Crystals of two elements with their calculated effective hole mass and mean nearest-neighbour distance

For each of 9 crystals of two elements, the table shows the effective hole mass and mean nearest-neighbour distance. These figures were computed with r2SCAN, using VASP 6.6.1.

| crystal | structure | hole mass (mₑ) | mean nearest-neighbour distance (Å) |
|---|---|---|---|
| B6As | R-3m | 0.59 | 1.786 |
| SnO2 | Pccn | 1.34 | 1.949 |
| SiGe | C2/c | 0.16 | 2.378 |
| GaSb | zinc blende | 0.06 | 2.657 |
| HgTe | P3_121 | 0.66 | 2.716 |
| AgI | zinc blende | 0.46 | 2.845 |
| InI | Cmcm | 0.27 | 3.222 |
| BaSe | CsCl type | 0.40 | 3.445 |
| Cs3Sb | P6_3/mmc | 1.47 | 3.901 |

At one end of the effective hole mass column stands Cs3Sb with 1.47 mₑ. At the other end stands GaSb with 0.06 mₑ. The effective hole mass does not follow the mean nearest-neighbour distance in any consistent way here.